## Crystals of space group R3c and their band gaps

We calculated the band gaps of 9 crystals of space group R3c with HSE03. The runs were done in VASP. The table shows the results. All structures had been relaxed with PBEsol first. That is a different method from the one used here. The mean atomic mass is not a calculated result. It follows from the formula.

```
crystal	mean atomic mass (u)	band gap (eV)
ScGaO3	32.54	5.402
AlInO3	37.96	3.818
Li3BiS3	46.57	3.231
LiNbO3	29.57	4.697
ScBiO3	60.39	3.993
FeSbO3	45.12	2.603
NaTaO3	50.39	3.879
LiTaO3	47.18	4.983
AlBiO3	56.79	3.745
```

In this table, the mean atomic mass does not follow the band gap in any clear way. The band gap ranges from 2.603 eV for FeSbO3 to 5.402 eV for ScGaO3.